Entries: 7 crystals of space group P-43m that contain tellurium. Columns: lattice parameter a, formation energy, band gap and density, as calculated with PBE in the unnamed plane-wave code.

<table>
<tr><th>crystal</th><th>a (Å)</th><th>formation energy (eV/atom)</th><th>band gap (eV)</th><th>density (g/cm³)</th></tr>
<tr><td>Hg4TeSe3</td><td>6.360</td><td>-0.20</td><td>0.000</td><td>7.5</td></tr>
<tr><td>Y4Sb2Te3</td><td>7.176</td><td>-0.77</td><td>0.000</td><td>4.4</td></tr>
<tr><td>Hg4Te3Se</td><td>6.556</td><td>-0.17</td><td>0.000</td><td>7.4</td></tr>
<tr><td>CdHg3Te4</td><td>6.644</td><td>-0.24</td><td>0.000</td><td>6.9</td></tr>
<tr><td>Cd3HgTe4</td><td>6.626</td><td>-0.39</td><td>0.185</td><td>6.0</td></tr>
<tr><td>ZnCd3Te4</td><td>6.507</td><td>-0.46</td><td>0.666</td><td>5.5</td></tr>
<tr><td>Zn3CdTe4</td><td>6.290</td><td>-0.45</td><td>0.882</td><td>5.5</td></tr>
</table>

As a rule, though not without exceptions, a crystal with a higher density also has a higher formation energy. Not every pair follows this. For Hg4TeSe3 the density is 7.5 g/cm³, for Hg4Te3Se it is 7.4 g/cm³, yet the formation energy of Hg4TeSe3, at -0.20 eV/atom, is lower than the -0.17 eV/atom of Hg4Te3Se. Averaged over the 4 crystals that contain mercury, the formation energy is -0.25 eV/atom, against -0.56 eV/atom for the remaining ones.